Computed maximum atomic spin moment, maximum shift of a host atom and outward shift of the neighbours of chlorine vacancies in crystals that contain chlorine

The maximum atomic spin moment, maximum shift of a host atom and outward shift of the neighbours shown here for 10 chlorine vacancies in crystals that contain chlorine come from PBEsol calculations run in Quantum ESPRESSO.

```json
[
  {"crystal": "NaMnCl3", "crystal structure": "R-3", "defect": "Cl vacancy, cell of 29 atoms", "max. spin moment of an atom (μB)": 4.21, "max. shift of a host atom (Å)": 0.51, "mean outward shift of neighbours (Å)": 0.3},
  {"crystal": "RbNiCl3", "crystal structure": "P6_3/mmc", "defect": "Cl vacancy, cell of 29 atoms", "max. spin moment of an atom (μB)": 1.44, "max. shift of a host atom (Å)": 0.14, "mean outward shift of neighbours (Å)": 0.1},
  {"crystal": "K2PdCl4", "crystal structure": "P4/mmm", "defect": "Cl vacancy, cell of 27 atoms", "max. spin moment of an atom (μB)": 0.51, "max. shift of a host atom (Å)": 0.21, "mean outward shift of neighbours (Å)": 0.1},
  {"crystal": "CdCl2", "crystal structure": "–", "defect": "Cl vacancy, sheet, cell of 35 atoms", "max. spin moment of an atom (μB)": 0.06, "max. shift of a host atom (Å)": 0.17, "mean outward shift of neighbours (Å)": -0.1},
  {"crystal": "CaCl2", "crystal structure": "fluorite", "defect": "Cl vacancy, cell of 23 atoms", "max. spin moment of an atom (μB)": 0.04, "max. shift of a host atom (Å)": 0.08, "mean outward shift of neighbours (Å)": 0.0},
  {"crystal": "BaCl2", "crystal structure": "Pnma", "defect": "Cl vacancy (12-fold site), cell of 23 atoms", "max. spin moment of an atom (μB)": 0.04, "max. shift of a host atom (Å)": 0.12, "mean outward shift of neighbours (Å)": -0.1},
  {"crystal": "Cs2BrCl", "crystal structure": "P4/mmm", "defect": "Cl vacancy, +1.2% biaxial strain in the (001) plane, cell of 31 atoms", "max. spin moment of an atom (μB)": 0.02, "max. shift of a host atom (Å)": 0.04, "mean outward shift of neighbours (Å)": 0.0},
  {"crystal": "K2BrCl", "crystal structure": "P4/mmm", "defect": "Cl vacancy, cell of 31 atoms", "max. spin moment of an atom (μB)": 0.01, "max. shift of a host atom (Å)": 0.06, "mean outward shift of neighbours (Å)": 0.1},
  {"crystal": "Li3ClO", "crystal structure": "Pm-3m", "defect": "Cl vacancy, cell of 39 atoms", "max. spin moment of an atom (μB)": 0.01, "max. shift of a host atom (Å)": 0.01, "mean outward shift of neighbours (Å)": 0.0},
  {"crystal": "Ba2CuClO2", "crystal structure": "R-3m", "defect": "Cl vacancy, cell of 23 atoms", "max. spin moment of an atom (μB)": 0.01, "max. shift of a host atom (Å)": 0.00, "mean outward shift of neighbours (Å)": 0.0}
]
```

Where the maximum shift of a host atom is larger, the maximum atomic spin moment tends to be larger too. Against the tendency, the Cl vacancy in K2PdCl4 has a larger maximum shift of a host atom than the Cl vacancy in RbNiCl3 (0.21 Å against 0.14 Å) and still a maximum atomic spin moment that is smaller, 0.51 μB against 1.44 μB.